Table of ionisation energy, minimum direct gap and electron affinity for films with (001) faces

The following table holds calculated ionisation energy, minimum direct gap and electron affinity for 12 films with (001) faces. The calculations used SCAN and were run in VASP. The structures entering these calculations are those obtained earlier by relaxation with PBEsol.

| crystal | crystal structure | film | ionisation energy (eV) | minimum direct gap (eV) | electron affinity (eV) |
|---|---|---|---|---|---|
| KF(001) | rock salt | 15.9 Å | 6.4 | 6.069 | 0.33 |
| NaF(001) | rock salt | 11.6 Å | 7.2 | 6.576 | 0.65 |
| NaCl(001) | rock salt | 5.6 Å | 7.2 | 5.929 | 1.25 |
| KI(001) | rock salt | 17.5 Å | 6.0 | 4.686 | 1.27 |
| LaY2N3(001) | – | 15 Å, La at the surface | 2.0 | 0.597 | 1.48 |
| ZrO2(001) | I4_1/amd | 10.7 Å | 6.2 | 3.817 | 2.50 |
| SnTe(001) | rock salt | 6.3 Å | 3.8 | 0.428 | 3.37 |
| PbTe(001) | rock salt | 12.9 Å | 4.6 | 1.150 | 3.49 |
| PbSe(001) | rock salt | 18.3 Å | 4.6 | 0.944 | 3.62 |
| TiO2(001) | I4_1/amd | 19.1 Å | 6.5 | 2.069 | 4.77 |
| PtP2(001) | Pa-3 | 5.7 Å | 5.6 | 0.635 | 4.98 |
| SnO2(001) | rutile | 4.8 Å | 6.6 | 1.141 | 5.73 |

No crystal here exceeds NaF(001) in minimum direct gap, and none falls below SnTe(001). The minimum direct gap and the ionisation energy mostly rise together: crystals with a larger minimum direct gap usually show a higher ionisation energy. KI(001) and SnO2(001) depart from this pattern. The minimum direct gap is larger for KI(001) (4.686 eV) than for SnO2(001) (1.141 eV), yet the ionisation energy of KI(001), at 6.0 eV, is lower than the 6.6 eV found for SnO2(001).